Formation energy and density of states near the Fermi level for a set of crystals that contain tantalum

Listed here are the formation energy and density of states near the Fermi level of 12 crystals that contain tantalum, as obtained from WC calculations run in GPAW. The mean atomic mass column needs no calculation, since it follows from the formula alone.

| crystal | structure | mean atomic mass (u) | formation energy (eV/atom) | DOS within 0.2 eV of the Fermi level (states/eV per atom) |
|---|---|---|---|---|
| TaNb | R-3m | 136.9 | 0.303 | 1.4 |
| TiTaW2 | Pmmm | 149.1 | -0.022 | 1.2 |
| TaSn | zinc blende | 149.8 | 1.614 | 1.1 |
| TaWMo2P4 | P-6m2 | 85.1 | -0.079 | 0.8 |
| TaNiSi | half-Heusler | 89.2 | -0.375 | 0.7 |
| HfTaGe2 | P4/mmm | 126.2 | -0.286 | 0.5 |
| TaMoC2 | P4/mmm | 75.2 | -0.291 | 0.5 |
| Zr2TiTaN2 | Amm2 | 73.2 | -1.285 | 0.4 |
| TaW2Mo | Pmmm | 161.1 | -0.109 | 0.4 |
| TaNbC2 | P4/mmm | 74.5 | -0.666 | 0.3 |
| TaWMo2C4 | P-6m2 | 75.6 | -0.080 | 0.3 |
| TaS4 | P4/mcc | 61.8 | -0.658 | 0.2 |

In most cases, the crystals with a higher density of states near the Fermi level are also those with a higher formation energy. The tendency does not hold for TaNiSi and TaWMo2C4. With 0.7 states/eV per atom against 0.3 states/eV per atom, TaNiSi has the higher density of states near the Fermi level, but with -0.375 eV/atom against -0.080 eV/atom, its formation energy is lower. We also find the tendency broken for TaMoC2 relative to TaW2Mo. Even though the density of states near the Fermi level of TaMoC2 is higher (0.5 states/eV per atom, against 0.4 states/eV per atom for TaW2Mo), the computed formation energy of TaMoC2, -0.291 eV/atom, is lower than the -0.109 eV/atom obtained for TaW2Mo. No crystal in the table exceeds the density of states near the Fermi level of TaNb, which is 1.4 states/eV per atom, and none falls below that of TaS4, which is 0.2 states/eV per atom. The mean density of states near the Fermi level is 0.4 states/eV per atom for the 3 crystals that contain carbon and 0.7 states/eV per atom for all others.